Using Quantum ESPRESSO, the minimum direct gap, density and volume per atom were calculated at the WC level for 17 crystals that contain indium, and the values are summarised in the following table. The column for mean atomic mass requires no calculation, since it is fixed by the formula of each crystal.

\begin{tabular}{lrrrr}
\hline
crystal & minimum direct gap (eV) & density (g/cm³) & volume per atom (Å³) & mean atomic mass (u) \\
\hline
InAlSb2 (P3m1) & 0.405 & 5.03 & 31.78 & 96.3 \\
InAlSb2 (P-4m2) & 0.494 & 5.04 & 31.71 & 96.3 \\
Al2InSb3 (P3m1) & 0.657 & 4.78 & 30.92 & 89.0 \\
YInCO (P6\_3mc) & 1.089 & 6.24 & 15.41 & 57.9 \\
GaInN2 (P3m1) & 0.237 & 6.58 & 13.41 & 53.1 \\
GaInN2 (P-4m2) & 0.220 & 6.62 & 13.34 & 53.1 \\
MgIn4CdO8 (F-43m) & 1.444 & 6.45 & 13.31 & 51.7 \\
LiZnInS2 (I-4m2) & 1.349 & 4.25 & 19.66 & 50.3 \\
Ga3InN4 (P-43m) & 0.900 & 6.38 & 12.36 & 47.5 \\
ScInN2 (P4/mmm) & 0.795 & 6.51 & 11.98 & 46.9 \\
ScInO3 (R-3) & 3.406 & 5.69 & 12.12 & 41.6 \\
Sc3InN4 (Pm-3m) & 0.661 & 5.49 & 11.56 & 38.2 \\
ScAlInN3 (P3m1) & 2.192 & 5.90 & 10.72 & 38.1 \\
AlInO3 (R-3) & 2.797 & 5.97 & 10.55 & 38.0 \\
InHO2 (Pa-3) & 1.655 & 6.49 & 9.45 & 37.0 \\
Sc2AlInN4 (Cmmm) & 0.871 & 5.49 & 10.87 & 36.0 \\
InBO3 (R-3c) & 3.283 & 5.51 & 10.46 & 34.7 \\
\hline
\end{tabular}

- Of the crystals considered, ScInO3 has the largest minimum direct gap, at 3.406 eV, whereas GaInN2 (P-4m2), at 0.220 eV, has the smallest.
- In general, the mean atomic mass tends to be lower where the minimum direct gap is larger.
- The comparison of MgIn4CdO8 with Sc3InN4 runs counter to this trend. Although MgIn4CdO8 has the larger minimum direct gap of the two (1.444 eV against 0.661 eV), its mean atomic mass is higher (51.7 u against 38.2 u).
- The 6 crystals that contain oxygen have a mean minimum direct gap of 2.279 eV, compared with 0.798 eV for the remainder.